## Calculated longitudinal speed of sound and Young's modulus of crystals of three elements

Below are longitudinal speed of sound and Young's modulus of 13 crystals of three elements, all computed with SevenNet-0 in SevenNet 0.13.0.

```
crystal,longitudinal speed of sound (km/s),Young's modulus (GPa)
TiNb2C3 (Immm),8.24,341
HfTi6N7 (C2/m),8.24,338
Mg5CuO6 (C2/m),8.21,221
NiPt2Ru (P4/mmm),4.57,204
HfVO4 (Pc),6.09,171
Nb2GeC (R-3m),5.80,147
Sc7GaN8 (Pmm2),7.68,134
Ca3PF3 (Pm-3m),6.57,79
SnCO4 (C2),4.90,66
CoSiGe (P4/mmm),4.98,64
Co3IrSi8 (Cmmm),5.50,43
RbHgF3 (cubic perovskite),3.35,39
Ti2SN2 (Cmc2_1),3.75,35
```

As longitudinal speed of sound rises, Young's modulus mostly rises too. Compare Ca3PF3 with NiPt2Ru. With 6.57 km/s, Ca3PF3 has the higher longitudinal speed of sound (against 4.57 km/s), yet its Young's modulus of 79 GPa is lower than the 204 GPa of NiPt2Ru.